## Band gap, formation energy and mean nearest-neighbour distance in a set of crystals that contain oxygen

The table lists 6 crystals that contain oxygen. For each, it gives the band gap, formation energy and mean nearest-neighbour distance. All values were calculated with PBEsol in VASP 6.6.1.

| crystal | structure | band gap (eV) | formation energy (eV/atom) | mean nearest-neighbour distance (Å) |
|---|---|---|---|---|
| TiO | WC type | 0.0 | -2.6477 | 2.134 |
| WGe4PbO8 | P2/m | 0.0 | -1.3027 | 1.860 |
| CrMoO6 | P4/mbm | 0.0 | -1.6315 | 1.834 |
| CaTi2PbO6 | I-42m | 1.8 | -2.8229 | 2.068 |
| HfTiO4 | Pmmm | 1.9 | -3.3409 | 1.995 |
| HfO2 | Fd-3m | 4.7 | -3.3001 | 1.934 |

A higher formation energy mostly goes with a smaller band gap. The link is not strict. An exception is HfO2 compared with HfTiO4. Its formation energy is higher: -3.3001 eV/atom versus -3.3409 eV/atom. Its band gap is larger: 4.7 eV versus 1.9 eV. Among these crystals, WGe4PbO8 has the highest formation energy. HfTiO4 has the lowest one.